# Calculated substitution energy and distance to the site's neighbours for iodine-doped crystals

Collected here are 9 iodine-doped crystals together with their substitution energy and distance to the site's neighbours, as calculated in SevenNet 0.13.0 with SevenNet-0.

| crystal | crystal structure | defect | substitution energy (eV) | mean distance to neighbours (Å) |
|---|---|---|---|---|
| NbPbS2 | P6_3/mmc | I-doped, cell of 32 atoms | 1.11 | 2.7562 |
| ZnCdSe2 | P3m1 | I-doped, cell of 36 atoms | 0.25 | 2.9076 |
| MgZn5Te6 | Cm | I-doped, cell of 24 atoms | −0.22 | 2.9141 |
| CdS | P6_3mc | I-doped, cell of 48 atoms | 0.13 | 2.9728 |
| GeS | – | I-doped, sheet, cell of 32 atoms | 0.15 | 2.9889 |
| Cd3TeSeS | P3m1 | I-doped, cell of 24 atoms | −0.33 | 3.0257 |
| Bi3SbTe3Se3 | – | I-doped, sheet, cell of 20 atoms | −0.25 | 3.2295 |
| Bi4Te3S3 | – | I-doped, sheet, cell of 20 atoms | −0.59 | 3.2506 |
| Pb2SeS | R-3m | I-doped, cell of 28 atoms | −0.10 | 3.3384 |

On the whole, the substitution energy is lower where the distance to the site's neighbours is larger, although the rule is not strict. Not every pair fits, however. Compared with I-doped Cd3TeSeS, I-doped Pb2SeS has the larger distance to the site's neighbours, 3.3384 Å against 3.0257 Å, and still its substitution energy of −0.10 eV is higher than the −0.33 eV of I-doped Cd3TeSeS. I-doped GeS and I-doped MgZn5Te6 also go against the tendency. With 2.9889 Å for I-doped GeS and 2.9141 Å for I-doped MgZn5Te6, I-doped GeS has the larger distance to the site's neighbours, and yet its substitution energy of 0.15 eV is higher than that of I-doped MgZn5Te6 at −0.22 eV. At 1.11 eV, the substitution energy of I-doped NbPbS2 is the highest in the table. At the other end stands I-doped Bi4Te3S3, whose substitution energy of −0.59 eV is the lowest.